Calculated densities for crystals of space group I4/mmm

Using r2SCAN in VASP 6.6.1, we calculated the densities of 11 crystals of space group I4/mmm, which the table below summarizes. Mean atomic masses are obtained from the formula and are not results of the calculations.

| crystal | mean atomic mass (u) | density (g/cm³) |
|---|---|---|
| CrN | 33 | 6.090 |
| Sr3Mn2O7 | 40 | 5.532 |
| Y2Ga3N5 | 46 | 6.346 |
| SnO2 | 50 | 2.826 |
| MoSi2 | 51 | 6.294 |
| Sr2SnO4 | 51 | 5.690 |
| Nb3Cu4 | 76 | 8.644 |
| Mo2Pb3O7 | 77 | 9.272 |
| ZrHf3C2N2 | 85 | 11.643 |
| GaRe3 | 157 | 17.921 |
| HfPt2 | 190 | 18.398 |

Where the mean atomic mass is higher, the density is usually higher too. Compared with CrN, SnO2 has a higher mean atomic mass (50 u against 33 u) but a lower density (2.826 g/cm³ against 6.090 g/cm³), contrary to the trend.

SnO2 is less dense than CrN although its atoms are heavier, because they take up more room (29.523 Å³ per atom against 8.998 Å³). The density is highest for HfPt2 (18.398 g/cm³) and lowest for SnO2 (2.826 g/cm³). Averaged over the 4 crystals that contain oxygen, the density is 5.830 g/cm³, against 10.762 g/cm³ for the other crystals.